We run SevenNet-l3i5 calculations in SevenNet on 10 crystals of two elements and collect their minimum optical phonon frequency, maximum zone-centre phonon frequency without LO shift and volume per atom in the table below.

```
crystal             min. optical phonon at Γ (cm⁻¹)  max. phonon at Γ, no LO shift (cm⁻¹)  volume per atom (Å³)
Sn3N4 (I-43d)                                 79.01                                 669.0                15.686
MnNi2 (I4/mmm)                               179.31                                 327.4                10.630
Pt2Si3 (P-3m1)                                25.22                                 313.8                15.947
ZnAl3 (Cu3Au type)                            81.73                                 252.8                16.221
Ta2Cl (C2/m)                                 -95.82                                 222.7                18.457
ZrSe2 (P4_2/nmc)                              49.86                                 217.6                24.422
ZnPt (P4/mmm)                                135.98                                 184.1                14.669
FePd (P4/mmm)                                127.94                                 134.0                13.899
NaBi (P4/mmm)                                 76.40                                 122.0                29.065
MgBi2 (P6/mmm)                               -77.75                                  43.0                30.611
```

When the minimum optical phonon frequency goes up, the volume per atom mostly goes down. One exception shows up with NaBi and Pt2Si3: NaBi has the higher minimum optical phonon frequency (76.40 cm⁻¹ against 25.22 cm⁻¹), and still its volume per atom is larger, 29.065 Å³ against 15.947 Å³. If we scan the volume per atom column, MgBi2 comes out on top and MnNi2 ends up at the bottom. The table lists the phonon frequencies, and a minus sign marks an imaginary one. Any imaginary frequency tells us this form of the structure is unstable.